## Point defects in crystals that contain tantalum: defect formation energy and outward shift of the neighbours from calculation

For 11 point defects in crystals that contain tantalum, the defect formation energy and outward shift of the neighbours were computed with PBEsol in VASP, and the results appear in the table.

| crystal | crystal structure | defect | defect formation energy (eV) | mean outward shift of neighbours (Å) |
|---|---|---|---|---|
| TiTaAl6 | Cmmm | Al-on-Ti antisite, cell of 32 atoms | 2.6 | 0.037 |
| TaNb2CN2 | Immm | Nb vacancy, cell of 29 atoms | 1.4 | 0.006 |
| TaNbC | P3m1 | Ta-on-Nb antisite, cell of 27 atoms | -0.1 | -0.007 |
| LiTaO3 | R3c | Li vacancy, cell of 39 atoms | 5.1 | 0.107 |
| ZrTa2C3 | Immm | C vacancy (site 2 of 2), cell of 29 atoms | 0.7 | 0.092 |
| Zr2TaC3 | P-3m1 | Zr-on-Ta antisite, cell of 24 atoms | -0.4 | 0.048 |
| Ta4GaSe8 | F-43m | Se vacancy (4-fold site), cell of 25 atoms | 2.9 | -0.101 |
| TaMo3N4 | P-6m2 | Mo vacancy (site 1 of 2), cell of 31 atoms | 1.8 | 0.044 |
| ZrTaIr2Si2 | Pmn2_1 | Zr-on-Si antisite (next to 4 Ir, 2 Ta and 3 Zr), cell of 24 atoms | 4.0 | 0.108 |
| TaSiC2 | P6_3mc | C vacancy (4-fold site), cell of 31 atoms | 0.6 | -0.024 |
| TaFeSb | half-Heusler | Fe-on-Sb antisite, cell of 24 atoms | 3.4 | -0.078 |

Among these crystals, the Zr-on-Si antisite in ZrTaIr2Si2 had the largest outward shift of the neighbours, at 0.108 Å, and the Se vacancy in Ta4GaSe8 the smallest, at -0.101 Å. In this table, the defect formation energy and the outward shift of the neighbours showed no clear relation to each other. All defects were treated as neutral. Their energies assumed that atoms were exchanged with the pure elements.